For 9 crystals with the rock-salt structure that contain oxygen we compute the band gaps with HSE06 in VASP. The table gives the values. The crystal structures stem from an earlier relaxation with r2SCAN. We take the mean atomic mass directly from the formula, not from the calculations.

```
crystal  mean atomic mass (u)  band gap (eV)
MgO                     20.15          6.472
CaO                     28.04          5.330
NiO                     37.35          3.024
ZnO                     40.69          2.698
SrO                     51.81          4.775
PdO                     61.21          0.000
BaO                     76.66          3.364
HgO                    108.29          0.000
PbO                    111.60          0.000
```

The mean atomic mass and the band gap tend to run in opposite directions: where the mean atomic mass is higher, the band gap is usually smaller. SrO departs from this tendency. Its mean atomic mass is higher than that of NiO (51.81 u against 37.35 u), but its band gap is larger (4.775 eV against 3.024 eV). Along the series MgO 6.472 eV, CaO 5.330 eV, SrO 4.775 eV, BaO 3.364 eV, where only one element moves down its group, the band gap falls at each step.